The Grüneisen parameter, Poisson's ratio, lattice parameter a and band gap shown here for 7 crystals of space group I-42m that contain sulfur are calculated values. VASP was used, with PBEsol as the method. With PBEsol, calculated band gaps usually come out below the measured ones. It should be kept in mind that some of these crystals exist only on paper. Calculations of this kind do not establish whether they can be made.

| crystal | Grüneisen parameter at 300 K | Poisson's ratio | a (Å) | band gap (eV) |
|---|---|---|---|---|
| ZnAg2SnS4 | 0.5 | 0.370 | 5.473 | 0.145 |
| Cu2HgSiS4 | 1.0 | 0.340 | 5.421 | 0.501 |
| Li2ZnSnS4 | 0.7 | 0.319 | 5.388 | 1.766 |
| ZnCu2GeS4 | 1.0 | 0.317 | 5.257 | 0.440 |
| Pt4TeS3 | 0.5 | 0.408 | 5.063 | 0.248 |
| Hf4SiGe3S4 | 1.6 | 0.229 | 5.043 | 0.000 |
| Hf4Si3GeS4 | 1.6 | 0.222 | 4.981 | 0.000 |

Crystals with a larger Grüneisen parameter tend to have a lower Poisson's ratio. This does not hold for every pair. Cu2HgSiS4 has a larger Grüneisen parameter than Li2ZnSnS4 (1.0 against 0.7), but a higher Poisson's ratio (0.340 against 0.319). Among the listed crystals, the Poisson's ratio is highest for Pt4TeS3, at 0.408, and lowest for Hf4Si3GeS4, at 0.222. The mean Poisson's ratio is 0.256 for the 3 crystals that contain germanium and 0.359 for all others.